This table gives calculated values of the maximum gap near the Fermi level and distance to the site's neighbours for 9 carbon-doped crystals that contain nitrogen. The calculations were carried out with r2SCAN in VASP.

| crystal | crystal structure | defect | max. gap near the Fermi level (eV) | mean distance to neighbours (Å) |
|---|---|---|---|---|
| B6PN5 | R3 | C-doped, cell of 48 atoms | 3.648 | 1.619 |
| Si3N4 | I-43d | C-doped, cell of 28 atoms | 2.408 | 1.822 |
| Si3Ge3N8 | R-3m | C-doped, cell of 28 atoms | 1.238 | 1.951 |
| Sr6GaN5 | P6_3/mcm | C-doped, cell of 24 atoms | 0.608 | 1.956 |
| Al6P5N | P31m | C-doped, cell of 36 atoms | 1.902 | 1.987 |
| GaInN2 | P3m1 | C-doped, cell of 36 atoms | 0.544 | 2.063 |
| Sn3N4 | P31c | C-doped, cell of 28 atoms | 0.734 | 2.111 |
| Y2Sc3N5 | Immm | C-doped, cell of 30 atoms | 0.258 | 2.351 |
| Hf3N4 | I-43d | C-doped, cell of 28 atoms | 1.111 | 2.411 |

The values of distance to the site's neighbours span the interval between C-doped B6PN5, at 1.619 Å, and C-doped Hf3N4, at 2.411 Å. In general, the maximum gap near the Fermi level is smaller where the distance to the site's neighbours is larger, with some exceptions. Not every pair follows this rule. With 2.411 Å against 2.063 Å, C-doped Hf3N4 has a larger distance to the site's neighbours than C-doped GaInN2, but its maximum gap near the Fermi level is larger: 1.111 eV compared with 0.544 eV.